**Ionisation energy and mean nearest-neighbour distance of sheets that contain lead**

This table contains calculated values of ionisation energy and mean nearest-neighbour distance for 9 sheets that contain lead. All calculations were done in VASP using rev-vdW-DF2.

\begin{tabular}{lrrr}
\hline
crystal & form & ionisation energy (eV) & mean nearest-neighbour distance (Å) \\
\hline
PbI2 & 3 layers & 6.33 & 3.25 \\
PbBr2 & parallel, Br over a deeper Br & 7.05 & 3.06 \\
PbCl2 & parallel, Cl over Cl & 7.54 & 2.92 \\
NiPbI4 & 2 layers & 5.83 & 2.86 \\
PbSnS2 & 2 layers & 4.05 & 2.66 \\
PbO & 5 layers & 4.36 & 2.34 \\
SnPb2O3 & 2 layers & 4.21 & 2.26 \\
CdPbO2 & single layer & 4.13 & 2.25 \\
GePbO2 & single layer & 4.85 & 2.00 \\
\hline
\end{tabular}

There is a tendency for the mean nearest-neighbour distance to be larger in crystals whose ionisation energy is higher. One exception is GePbO2. Its ionisation energy is higher than that of PbSnS2 (4.85 eV against 4.05 eV), but its mean nearest-neighbour distance, 2.00 Å, is smaller than that of PbSnS2, 2.66 Å. PbCl2 and PbI2 also deviate from the trend: PbCl2 has the higher ionisation energy (7.54 eV against 6.33 eV), but its mean nearest-neighbour distance is smaller (2.92 Å against 3.25 Å).